### Density of states near the Fermi level and work function of single layers

For 8 single layers, the table gives density of states near the Fermi level and work function as calculated with PBEsol+SOC in VASP 6.6.1. The structures were relaxed beforehand with PBEsol.

\begin{tabular}{lrr}
\hline
crystal & DOS within 0.2 eV of the Fermi level (states/eV per atom) & work function (eV) \\
\hline
HfNbTe4 & 0.570 & 4.57 \\
NbSnS4 & 0.448 & 5.68 \\
HfNbSe4 & 0.416 & 5.03 \\
TaSnS4 & 0.413 & 5.53 \\
MoSn3Se8 & 0.368 & 5.46 \\
TiSnSe3S & 0.201 & 5.77 \\
GeSeS & 0.155 & 5.68 \\
ZrSn3Se8 & 0.122 & 5.77 \\
\hline
\end{tabular}

The work function mostly falls as the density of states near the Fermi level rises: a higher density of states near the Fermi level tends to mean a smaller work function. Compare NbSnS4 with MoSn3Se8: density of states near the Fermi level 0.448 states/eV per atom against 0.368 states/eV per atom, work function 5.68 eV against 5.46 eV. The density of states near the Fermi level of NbSnS4 is higher, and still its work function is larger. The mean work function is 5.09 eV among the 3 crystals that contain niobium and 5.64 eV among the rest.